Volume per atom, density and formation energy across crystals that contain silver

Here are 13 crystals that contain silver with their volume per atom, density and formation energy. These values come from PET-OMat-S calculations run in UPET. Unlike the other columns, the mean atomic mass is simply worked out from the formula.

```
crystal	structure	volume per atom (Å³)	density (g/cm³)	mean atomic mass (u)	formation energy (eV/atom)
Co4NiAg2Pt	P4/mmm	13.38	10.9	88.2	0.34
Cu2AgIr	Pmm2	14.23	12.5	106.8	0.24
GaAgRe2	P4/mmm	15.35	14.9	137.5	0.65
LiAlAgAu	F-43m	16.22	8.7	84.7	-0.27
AlCuAg	Pmmm	18.27	6.0	66.1	0.23
MgAg2	C2/m	18.43	7.2	80.0	-0.14
InAg4Ge	P-6m2	19.15	8.9	103.2	0.07
Co2CuAgSn4	P2/m	19.22	8.3	95.5	-0.01
In3Ag7	C2	19.43	9.4	110.0	-0.05
InAg2	Amm2	19.79	9.2	110.2	-0.03
Sc2AgS4	I4/mmm	21.82	3.5	46.6	-0.75
Ca2AgGe	Amm2	25.89	4.2	65.2	-0.44
Cs2InAgCl6	Fm-3m	30.30	3.8	70.1	-1.56
```

On the whole, volume per atom and formation energy move in opposite directions here. Where the volume per atom is larger, the formation energy is usually lower. For Co2CuAgSn4 and LiAlAgAu, the volume per atom is 19.22 Å³ and 16.22 Å³, and the formation energy is -0.01 eV/atom and -0.27 eV/atom. Here the crystal with the larger volume per atom has the higher formation energy, against the tendency. The mean volume per atom is 22.17 Å³ for the 4 crystals that contain indium and 18.09 Å³ for all the others.